Calculated mean nearest-neighbour distance, transverse speed of sound and formation energy are given here for 8 crystals that contain zirconium. The method is MACE-MPA-0+D3(BJ), and the program is MACE 0.3.16. The mean atomic mass is taken from the formula, not from the calculations.

| crystal | mean nearest-neighbour distance (Å) | transverse speed of sound (km/s) | formation energy (eV/atom) | mean atomic mass (u) |
|---|---|---|---|---|
| Ba2ZrHf3Sn2O12 (Cm) | 2.169 | 2.823 | -3.1466 | 66.54 |
| Zr3Hf3SN6O2 (Cm) | 2.165 | 2.907 | -2.0720 | 63.82 |
| BaZr2PbO6 (Fm-3m) | 2.279 | 3.471 | -3.0338 | 62.30 |
| BaZr2PbO6 (Pmm2) | 2.207 | 3.190 | -3.0497 | 62.30 |
| BaSrZrSnO6 (P4/mmm) | 2.241 | 3.780 | -2.9579 | 53.09 |
| ZrHfSiGeO8 (I-4m2) | 1.768 | 3.814 | -3.0804 | 41.54 |
| ZrGeO4 (P-42_1m) | 1.947 | 4.060 | -2.6199 | 37.98 |
| ZrTi5N4O6 (Cm) | 1.963 | 4.147 | -2.5064 | 30.16 |

Where the mean atomic mass is higher, the transverse speed of sound is usually lower. Crystals that contain hafnium number 3. Their transverse speed of sound averages 3.181 km/s. The rest average 3.730 km/s. At 4.147 km/s, ZrTi5N4O6 has the highest transverse speed of sound in the table. At the other end stands Ba2ZrHf3Sn2O12, with 2.823 km/s.